# Calculated distance to the site's neighbours, maximum gap near the Fermi level and change in volume per atom for point defects in crystals that contain nitrogen

Values of distance to the site's neighbours, maximum gap near the Fermi level and change in volume per atom for 10 point defects in crystals that contain nitrogen. They were calculated in GPAW 26.7.0 with PBEsol.

```
crystal	crystal structure	defect	mean distance to neighbours (Å)	max. gap near the Fermi level (eV)	change in volume (%)
Al3NO3	R-3m	Ge-doped, cell of 28 atoms	2.266	0.6	7.5
SiGeN2O	Cm	12.5% S	2.221	2.8	7.4
AlN	rock salt	S-doped, cell of 32 atoms	2.236	3.2	6.2
Si3N4	P31c	Ce-doped, cell of 28 atoms	2.163	1.5	4.8
Si3Ge3N8	R3	In-doped, cell of 28 atoms	2.088	2.3	4.3
Ge3N4	P31c	O-doped, cell of 28 atoms	1.926	1.6	2.1
SrSi6N8	Imm2	12.5% C	1.793	1.9	1.7
Si2GeN4	Imma	O-doped, cell of 28 atoms	2.017	1.7	1.0
SiGeSnN4	Cm	Sb-doped, cell of 28 atoms	2.089	1.0	0.7
Si2Ge3SnN8	Pm	11.1% Al	1.890	2.2	0.5
```

For change in volume per atom, the top value is 7.5 %, for Ge-doped Al3NO3. The bottom value is 0.5 %, for Si2Ge3SnN8 with 11.1% Al. There is a tendency here. Crystals with a larger distance to the site's neighbours usually have a larger change in volume per atom. Sb-doped SiGeSnN4 goes against this: its distance to the site's neighbours is larger than that of O-doped Ge3N4 (2.089 Å against 1.926 Å), yet its change in volume per atom is smaller (0.7 % against 2.1 %). The distance to the site's neighbours is almost equal for In-doped Si3Ge3N8 (2.088 Å) and Sb-doped SiGeSnN4 (2.089 Å). The change in volume per atom is not: 4.3 % against 0.7 %. The 6 crystals that contain germanium have a mean change in volume per atom of 2.7 %. The others have a mean change in volume per atom of 5.0 %.